The table lists the density and volume per atom of 14 crystals of two elements, as calculated with PBEsol+D4 in GPAW. Values of the mean atomic mass derive from the formula rather than from the calculations.

| crystal | density (g/cm³) | volume per atom (Å³) | mean atomic mass (u) |
|---|---|---|---|
| SbAs (R3m) | 6.8 | 24.11 | 98 |
| PtS (P4_2/mmc) | 10.5 | 18.04 | 114 |
| NiPt (P4/mmm) | 16.6 | 12.73 | 127 |
| GaSb (zinc blende) | 5.7 | 27.83 | 96 |
| PbO (P4/nmm) | 9.8 | 18.91 | 112 |
| TiAu (WC type) | 12.4 | 16.37 | 122 |
| TiS2 (CdI2 type) | 3.6 | 17.30 | 37 |
| CuCl2 (P4/mmm) | 3.1 | 24.38 | 45 |
| ZrC (rock salt) | 6.8 | 12.57 | 52 |
| InPd (CsCl type) | 10.9 | 16.80 | 111 |
| MgS3 (Pmm2) | 2.8 | 17.67 | 30 |
| TiAl3 (Pmm2) | 3.4 | 15.60 | 32 |
| TiAg (P4/nmm) | 7.9 | 16.34 | 78 |
| KI (rock salt) | 3.3 | 41.49 | 83 |

The mean atomic mass mostly increases along with the density. This does not hold for TiS2 and KI. The density of TiS2 is higher, 3.6 g/cm³ against 3.3 g/cm³, while its mean atomic mass is lower, 37 u against 83 u. The lower density of KI despite its heavier atoms follows from the volume per atom, which is 41.49 Å³ for KI compared with 17.30 Å³ for TiS2. The extra volume more than offsets the extra mass. TiAl3 is also an exception. Although a higher density is recorded for TiAl3 than for CuCl2 (3.4 g/cm³ vs. 3.1 g/cm³), a lower mean atomic mass is obtained for it (32 u vs. 45 u). A volume per atom of 24.38 Å³ is found for CuCl2, compared with 15.60 Å³ for TiAl3. This difference outweighs the higher mean atomic mass of CuCl2, and so CuCl2 is the less dense of the two. The density ranges from 2.8 g/cm³ for MgS3 to 16.6 g/cm³ for NiPt.